### Computed ionisation energy, electron affinity and minimum direct gap of selected sheets that contain sulfur

The table lists the ionisation energy, electron affinity and minimum direct gap of 17 sheets that contain sulfur, calculated with LDA in SIESTA 5.4.2. Before these calculations, the structures were relaxed with a different method, PBE+D3(BJ).

```json
[
  {"crystal": "MgAu2SiS4", "form": "single layer", "ionisation energy (eV)": 5.6, "electron affinity (eV)": 3.696, "minimum direct gap (eV)": 1.892},
  {"crystal": "NbSeSBr2", "form": "single layer", "ionisation energy (eV)": 5.3, "electron affinity (eV)": 3.878, "minimum direct gap (eV)": 1.459},
  {"crystal": "Ga3Se2S", "form": "single layer", "ionisation energy (eV)": 6.0, "electron affinity (eV)": 3.925, "minimum direct gap (eV)": 2.210},
  {"crystal": "Ga8Se7S", "form": "single layer", "ionisation energy (eV)": 6.1, "electron affinity (eV)": 4.085, "minimum direct gap (eV)": 2.120},
  {"crystal": "Al2SeS", "form": "turned 180°, Se over S", "ionisation energy (eV)": 5.8, "electron affinity (eV)": 4.104, "minimum direct gap (eV)": 2.440},
  {"crystal": "Ga4Te2SeS", "form": "single layer", "ionisation energy (eV)": 5.7, "electron affinity (eV)": 4.219, "minimum direct gap (eV)": 1.516},
  {"crystal": "NbS2Cl2", "form": "single layer", "ionisation energy (eV)": 5.8, "electron affinity (eV)": 4.235, "minimum direct gap (eV)": 1.572},
  {"crystal": "Pt3Se4S2", "form": "single layer", "ionisation energy (eV)": 6.1, "electron affinity (eV)": 4.620, "minimum direct gap (eV)": 1.481},
  {"crystal": "InS", "form": "single layer", "ionisation energy (eV)": 6.5, "electron affinity (eV)": 4.756, "minimum direct gap (eV)": 1.866},
  {"crystal": "Pd3P2S8", "form": "2 layers", "ionisation energy (eV)": 6.3, "electron affinity (eV)": 4.758, "minimum direct gap (eV)": 1.669},
  {"crystal": "ZrHfSeS5", "form": "single layer", "ionisation energy (eV)": 5.8, "electron affinity (eV)": 5.069, "minimum direct gap (eV)": 0.852},
  {"crystal": "PtSnSe2S2", "form": "3 layers", "ionisation energy (eV)": 5.5, "electron affinity (eV)": 5.122, "minimum direct gap (eV)": 0.771},
  {"crystal": "SnS2", "form": "single layer", "ionisation energy (eV)": 6.8, "electron affinity (eV)": 5.451, "minimum direct gap (eV)": 1.696},
  {"crystal": "ZrHf4S10", "form": "2 layers", "ionisation energy (eV)": 6.4, "electron affinity (eV)": 5.462, "minimum direct gap (eV)": 0.961},
  {"crystal": "Re3S4Cl", "form": "2 layers", "ionisation energy (eV)": 6.8, "electron affinity (eV)": 5.525, "minimum direct gap (eV)": 1.320},
  {"crystal": "ZrS2", "form": "4 layers", "ionisation energy (eV)": 6.3, "electron affinity (eV)": 5.554, "minimum direct gap (eV)": 1.452},
  {"crystal": "GeSn3Se7S", "form": "single layer", "ionisation energy (eV)": 6.1, "electron affinity (eV)": 5.670, "minimum direct gap (eV)": 0.518}
]
```

Among these crystals, the minimum direct gap is largest for Al2SeS (2.440 eV) and smallest for GeSn3Se7S (0.518 eV). As a tendency, the electron affinity decreases as the minimum direct gap increases, so crystals with a larger minimum direct gap mostly show a smaller electron affinity. An exception is InS, whose minimum direct gap of 1.866 eV is larger than that of NbSeSBr2 (1.459 eV), while its electron affinity, 4.756 eV, is larger than that of NbSeSBr2, 3.878 eV. The minimum direct gap is almost equal for Pt3Se4S2 and ZrS2, at 1.481 eV and 1.452 eV, while the electron affinity differs clearly, at 4.620 eV and 5.554 eV. For the 3 crystals that contain tin, the mean minimum direct gap comes to 0.995 eV. The remaining crystals have a mean of 1.629 eV.